# Calculated layer spacing, energy above the bulk and mean nearest-neighbour distance of sheets that contain sulfur

We calculated the layer spacing, energy above the bulk and mean nearest-neighbour distance of 11 sheets that contain sulfur with SevenNet-l3i5+D3(BJ), using SevenNet. The values are collected below.

```
crystal,form,layer spacing (Å),energy above the bulk (J/m²),mean nearest-neighbour distance (Å)
SrBiS2F,2 layers,13.868,0.679,2.564
Bi2Sb2Te5S,2 layers,10.013,0.420,2.968
Bi2Sb2Te2SeS3,2 layers,9.068,0.455,2.712
In2SeS,4 layers,8.345,0.272,2.598
Ga2SeS,3 layers,7.826,0.306,2.412
GaBiCS,2 layers,7.703,0.372,2.179
MoTeS,4 layers,6.454,0.597,2.523
MoSeS,3 layers,6.175,0.540,2.450
WSeS,5 layers,6.056,0.614,2.455
MoS2,3 layers,6.019,0.556,2.405
SnS2,3 layers,5.887,0.331,2.581
```

Across the table the energy above the bulk ranges from 0.272 J/m² for In2SeS to 0.679 J/m² for SrBiS2F. No clear trend connects the mean nearest-neighbour distance with the energy above the bulk here. Averaged over the 3 crystals that contain molybdenum, the energy above the bulk is 0.564 J/m². For the rest it is 0.431 J/m². Similar mean nearest-neighbour distances do not imply similar energies above the bulk: Ga2SeS and MoS2 have mean nearest-neighbour distances of 2.412 Å and 2.405 Å but energies above the bulk of 0.306 J/m² and 0.556 J/m².